Listed below are the substitution energy and maximum gap near the Fermi level of 12 gallium-doped crystals. All values were calculated with PBE using ABINIT.

```
crystal,crystal structure,defect,substitution energy (eV),max. gap near the Fermi level (eV)
ZrHfSi2O8,I-4,"Ga-doped, cell of 24 atoms",4.672,4.29
Si3GeO8,Cmmm,"Ga-doped, cell of 24 atoms",4.308,3.48
LiSi2N3,Cmc2_1,"Ga-doped, cell of 36 atoms",3.823,4.79
Si3N4,P31c,"Ga-doped, cell of 28 atoms",3.594,4.51
Al2O3,R-3c,"Ga-doped, cell of 40 atoms",3.159,5.46
Si5GeN8,I-4,"Ga-doped, cell of 28 atoms",2.647,3.12
SiC,P6_3mc,"Ga-doped, cell of 48 atoms",2.489,1.79
InAlN2,P3m1,"Ga-doped, cell of 36 atoms",1.658,0.59
CdTe,zinc blende,"Ga-doped, cell of 32 atoms",0.957,0.43
InP,zinc blende,"Ga-doped, cell of 32 atoms",-0.257,0.48
ZnSnO3,R3c,"Ga-doped, cell of 40 atoms",-0.366,0.89
Si2SnC3,P3m1,"Ga-doped, cell of 24 atoms",-0.915,0.68
```

Where the substitution energy is higher, the maximum gap near the Fermi level is usually larger too. Ga-doped ZrHfSi2O8 does not follow this tendency. Compared with Ga-doped Al2O3, it has the higher substitution energy (4.672 eV against 3.159 eV), but the smaller maximum gap near the Fermi level (4.29 eV against 5.46 eV). For the 7 crystals that contain silicon, the maximum gap near the Fermi level averages 3.24 eV. The remaining crystals average 1.57 eV.

The energies listed are for neutral defects. Atoms are taken as exchanged with the pure elements.